Calculated formation energy, maximum zone-centre phonon frequency without LO shift and Young's modulus of crystals of four elements

The table covers 18 crystals of four elements. Its columns give the formation energy, maximum zone-centre phonon frequency without LO shift and Young's modulus, as calculated with PBE in the unnamed plane-wave code.

| crystal | structure | formation energy (eV/atom) | max. phonon at Γ, no LO shift (cm⁻¹) | Young's modulus (GPa) |
|---|---|---|---|---|
| SiGe2SnO8 | P2/m | −1.767 | 813.72 | 303 |
| Sc3AlGaN5 | R3m | −1.318 | 687.08 | 302 |
| SiGeSn2O8 | Cmm2 | −1.774 | 783.39 | 278 |
| Y2ScInN4 | I4/mmm | −1.184 | 501.46 | 269 |
| ZrNiRuSi2 | I-4m2 | −0.789 | 508.40 | 240 |
| Ti2TaNbRu4 | Pmmm | −0.510 | 287.33 | 213 |
| HfAlWC | R3m | −0.330 | 663.26 | 186 |
| Sr2HfPbO6 | Fm-3m | −2.437 | 773.84 | 173 |
| VMnB2O6 | R-3 | −2.154 | 1160.17 | 156 |
| Ti2V2WMo | C2/m | −0.015 | 369.15 | 142 |
| TiAu2MoO6 | P4/mmm | −1.254 | 708.57 | 132 |
| ZrTi2Pb3O9 | P4mm | −2.351 | 856.62 | 80 |
| Ca4NbAsS8 | C2/m | −1.277 | 347.44 | 63 |
| Mg2Zn3Te3Se2 | R3m | −0.730 | 306.76 | 50 |
| Sr4In2PN | Amm2 | −0.567 | 332.59 | 37 |
| CdPb4Te2Se3 | Cm | −0.468 | 136.44 | 36 |
| Cd2Hg3Te3Se2 | Cm | −0.318 | 162.72 | 36 |
| Li4GeCS6 | Cm | −0.663 | 932.25 | 27 |

The formation energy of Ti2V2WMo is −0.015 eV/atom. This is the highest value in the table. The formation energy of Sr2HfPbO6 is the lowest, at −2.437 eV/atom. Crystals with a higher maximum zone-centre phonon frequency without LO shift mostly have a lower formation energy. Li4GeCS6 and Sc3AlGaN5 are an exception. Li4GeCS6 has the higher maximum zone-centre phonon frequency without LO shift (932.25 cm⁻¹ against 687.08 cm⁻¹). Yet its formation energy is higher, at −0.663 eV/atom against −1.318 eV/atom.